## Calculated minimum direct gaps of crystals that contain selenium

This table lists the minimum direct gaps of 15 crystals that contain selenium, calculated with G0W0@r2SCAN in VASP. Before these calculations, all structures had been relaxed with PBEsol. Unlike the other columns, the mean atomic mass is simply worked out from each formula.

```
crystal             mean atomic mass (u)  minimum direct gap (eV)
SnPb3Te2Se2 (R3m)                  144.2                     0.57
CdPb3Te2Se2 (R3m)                  143.4                     1.06
ZnPb3Te2Se2 (R3m)                  137.5                     1.04
Ga2HgSe2 (C2/m)                     99.6                     2.28
ZnCdTeSe (P3m1)                     96.1                     1.84
ZnHgSeS (P3m1)                      94.3                     1.17
MgCdTeSe (P3m1)                     85.8                     2.21
LiTaSe3 (R3c)                       85.0                     1.27
Y2Se3 (P-3m1)                       82.9                     2.59
BeCdTeSe (P3m1)                     82.0                     2.51
Be2Cd3Se4S (I-4m2)                  70.3                     2.18
Ca2MgSe3 (Immm)                     56.9                     4.20
Zn3SeS2 (P6_3mc)                    56.5                     3.07
Zn3Be2Se4S (I-4m2)                  56.2                     3.35
Mg3Be2Se4S (I-4m2)                  43.9                     4.38
```

There is a general tendency here: the minimum direct gap is mostly smaller where the mean atomic mass is higher. Not every pair fits. The mean atomic mass of Ga2HgSe2 is higher than that of LiTaSe3 (99.6 u against 85.0 u), and still the minimum direct gap of Ga2HgSe2 is larger (2.28 eV against 1.27 eV). The minimum direct gap ranges from 0.57 eV for SnPb3Te2Se2 up to 4.38 eV for Mg3Be2Se4S. For the 3 crystals that contain lead, the mean minimum direct gap comes to 0.89 eV. The remaining crystals average 2.59 eV.